Computed data for crystals that contain aluminium: band gap, effective electron mass and effective hole mass

We calculated the band gap, effective electron mass and effective hole mass of 6 crystals that contain aluminium with PBEsol in CP2K. The table collects the results. All crystal structures were relaxed beforehand with PBE. Mean atomic masses are taken from the formulas, not from the calculations.

| crystal | structure | mean atomic mass (u) | band gap (eV) | electron mass (mₑ) | hole mass (mₑ) |
|---|---|---|---|---|---|
| YSc2AlN4 | I-4m2 | 32.7 | 0.33 | 0.211 | 0.32 |
| Al6GaSb7 | R3m | 77.4 | 0.53 | 0.061 | 0.12 |
| Al2AsP | P2_13 | 40.0 | 0.64 | 0.088 | 0.19 |
| K2NaAlAsP | Ima2 | 39.0 | 1.14 | 0.168 | 2.15 |
| SrTiAl2O6 | R32 | 28.5 | 1.86 | 1.267 | 1.34 |
| LuAl2BiO6 | R3 | 53.4 | 2.75 | 0.432 | 1.56 |

Among these crystals, LuAl2BiO6 has the largest band gap, at 2.75 eV, and YSc2AlN4 the smallest band gap, at 0.33 eV. The crystals with a larger band gap mostly also have a larger effective hole mass. Compared with YSc2AlN4, Al6GaSb7 has the larger band gap (0.53 eV against 0.33 eV), yet its effective hole mass is smaller, at 0.12 mₑ against 0.32 mₑ.